### Point defects in crystals that contain chromium, with calculated density of states near the Fermi level, defect formation energy and maximum atomic spin moment

For 7 point defects in crystals that contain chromium we calculated the density of states near the Fermi level, defect formation energy and maximum atomic spin moment with rev-vdW-DF2, using VASP, and collected the results in the table below.

| crystal | crystal structure | defect | DOS within 0.4 eV of the Fermi level (states/eV per atom) | defect formation energy (eV) | max. spin moment of an atom (μB) |
|---|---|---|---|---|---|
| TaCrS4 | P-6m2 | Cr-on-Ta antisite, cell of 24 atoms | 0.4 | 0.932 | 0.94 |
| VCrTe2Se2 | P-6m2 | Te-on-Cr antisite, cell of 24 atoms | 0.7 | 3.498 | 1.20 |
| CrWTe4 | P-6m2 | Te interstitial, cell of 25 atoms | 0.3 | 1.545 | 2.12 |
| CrMoTe4 | P-6m2 | Te vacancy (next to 3 Cr), cell of 23 atoms | 0.3 | 0.561 | 2.50 |
| CrTeSe | P3m1 | Te vacancy, cell of 26 atoms | 0.5 | 1.483 | 2.63 |
| CrTe2 | P-3m1 | Cr vacancy, cell of 26 atoms | 0.6 | 1.610 | 2.68 |
| CrPtSe4 | P-3m1 | Pt-on-Cr antisite, cell of 24 atoms | 0.3 | 0.345 | 2.71 |

Across the table, a higher defect formation energy tends to go with a higher density of states near the Fermi level. The Te interstitial in CrWTe4 and the Cr-on-Ta antisite in TaCrS4 are an example where the tendency fails: the defect formation energy of the Te interstitial in CrWTe4 is higher (1.545 eV against 0.932 eV), and still its density of states near the Fermi level, 0.3 states/eV per atom, is lower than the 0.4 states/eV per atom found for the Cr-on-Ta antisite in TaCrS4. The defect formation energy ranges from 0.345 eV for the Pt-on-Cr antisite in CrPtSe4 to 3.498 eV for the Te-on-Cr antisite in VCrTe2Se2. Only neutral defects are included, and the energies assume atoms are exchanged with the pure elements.